We now look at 11 crystals that contain gallium. Their elastic constant C13, elastic constant C11 and formation energy, as given below, come from PBEsol calculations carried out in VASP 6.6.1.

```json
[
  {"crystal": "GaInBi2 (P3m1)", "C13 (GPa)": 22.0, "C11 (GPa)": 61, "formation energy (eV/atom)": 0.09},
  {"crystal": "AlGa4Sb5 (R3m)", "C13 (GPa)": 26.3, "C11 (GPa)": 98, "formation energy (eV/atom)": -0.12},
  {"crystal": "AlGa2InSb4 (R3m)", "C13 (GPa)": 27.1, "C11 (GPa)": 87, "formation energy (eV/atom)": -0.09},
  {"crystal": "GaIn4As4P (R3m)", "C13 (GPa)": 33.6, "C11 (GPa)": 101, "formation energy (eV/atom)": -0.21},
  {"crystal": "AlGaSe3 (R-3)", "C13 (GPa)": 44.1, "C11 (GPa)": 128, "formation energy (eV/atom)": -0.61},
  {"crystal": "Al2GaAs2P (I-4m2)", "C13 (GPa)": 56.6, "C11 (GPa)": 142, "formation energy (eV/atom)": -0.43},
  {"crystal": "GaAgHg2S4 (I-42m)", "C13 (GPa)": 58.1, "C11 (GPa)": 81, "formation energy (eV/atom)": -0.35},
  {"crystal": "HfZn2Ga (P4/mmm)", "C13 (GPa)": 74.8, "C11 (GPa)": 205, "formation energy (eV/atom)": -0.38},
  {"crystal": "MgGa2GeN4 (I-4)", "C13 (GPa)": 137.9, "C11 (GPa)": 243, "formation energy (eV/atom)": -0.64},
  {"crystal": "GaAlN2 (I-42d)", "C13 (GPa)": 152.3, "C11 (GPa)": 278, "formation energy (eV/atom)": -1.06},
  {"crystal": "ScAlGaN3 (I4mm)", "C13 (GPa)": 159.7, "C11 (GPa)": 446, "formation energy (eV/atom)": -1.14}
]
```

There is a general tendency for the formation energy to be lower in crystals whose elastic constant C11 is higher. Not every pair follows this. Although AlGa4Sb5 has a higher elastic constant C11 than GaAgHg2S4 (98 GPa against 81 GPa), its formation energy is higher (−0.12 eV/atom against −0.35 eV/atom). Averaged over the 3 crystals that contain nitrogen, the formation energy is −0.95 eV/atom, compared with −0.26 eV/atom for the remaining crystals. GaInBi2 has the highest formation energy of the table, 0.09 eV/atom. At the other end is ScAlGaN3, with −1.14 eV/atom.